### Crystals that contain bismuth, with calculated mean nearest-neighbour distance, minimum direct gap, minimum optical phonon frequency and maximum zone-centre phonon frequency without LO shift

Calculated data: mean nearest-neighbour distance, minimum direct gap, minimum optical phonon frequency and maximum zone-centre phonon frequency without LO shift of 6 crystals that contain bismuth. Method: r2SCAN. Program: unnamed code.

```
crystal     structure  mean nearest-neighbour distance (Å)  minimum direct gap (eV)  min. optical phonon at Γ (cm⁻¹)  max. phonon at Γ, no LO shift (cm⁻¹)
Ba2TaBiO6         R-3                               2.1769                    2.939                            25.07                                775.24
ZrTiCo2Bi2      P-4m2                               2.6304                    1.091                            72.28                                250.35
NaLi2Bi3S6       C2/m                               2.7685                    1.821                            15.30                                262.65
AlBiO3            R32                               2.0132                    1.498                            70.78                                628.29
SrBiAsO6         P312                               1.9571                    2.339                           110.61                                662.43
ScAl2BiO6       I-42m                               1.9650                    3.195                          −225.01                                780.69
```

There is a tendency here. Crystals with a larger minimum direct gap usually have a higher maximum zone-centre phonon frequency without LO shift. Compare NaLi2Bi3S6 with AlBiO3. NaLi2Bi3S6 has the larger minimum direct gap (1.821 eV against 1.498 eV), but its maximum zone-centre phonon frequency without LO shift is lower (262.65 cm⁻¹ against 628.29 cm⁻¹). For minimum direct gap, the top value is 3.195 eV, for ScAl2BiO6. The bottom value is 1.091 eV, for ZrTiCo2Bi2.

Imaginary phonon frequencies are listed here as negative numbers. Any such entry shows that the structure is unstable in this form.